### The density of states near the Fermi level and Fermi velocity of crystals that contain iron

The table covers 16 crystals that contain iron. Its columns give the density of states near the Fermi level and Fermi velocity. Every value comes from a calculation with LDA in GPAW.

| crystal | DOS within 0.2 eV of the Fermi level (states/eV per atom) | mean Fermi velocity (×10⁵ m/s) |
|---|---|---|
| GaFeCo2 (Heusler) | 0.40 | 4.634 |
| HfInFeCo (F-43m) | 0.30 | 2.392 |
| Ta2MnFe (P4/mmm) | 0.69 | 3.426 |
| FeN (zinc blende) | 0.63 | 3.774 |
| FeRh (CsCl type) | 1.30 | 2.930 |
| FeRh (Cmmm) | 1.39 | 3.513 |
| FeRu (CsCl type) | 1.25 | 4.326 |
| FeCu (P4/mmm) | 0.99 | 3.593 |
| MnFeCoSi (F-43m) | 0.95 | 1.588 |
| FeRu (Cmmm) | 1.36 | 3.767 |
| Fe3Pd (Cu3Au type) | 1.73 | 2.548 |
| HfTi2Fe (P4/mmm) | 1.07 | 2.996 |
| MnAlFe2 (Heusler) | 0.73 | 1.030 |
| ZnFeO2 (P-6m2) | 0.69 | 1.806 |
| MnFeCo (P3m1) | 1.36 | 2.965 |
| AlFe3 (Cu3Au type) | 0.99 | 2.527 |

No clear trend links the Fermi velocity to the density of states near the Fermi level in these crystals. For Fe3Pd, the density of states near the Fermi level is 1.73 states/eV per atom. No other crystal here reaches that. At the other end stands HfInFeCo, with 0.30 states/eV per atom.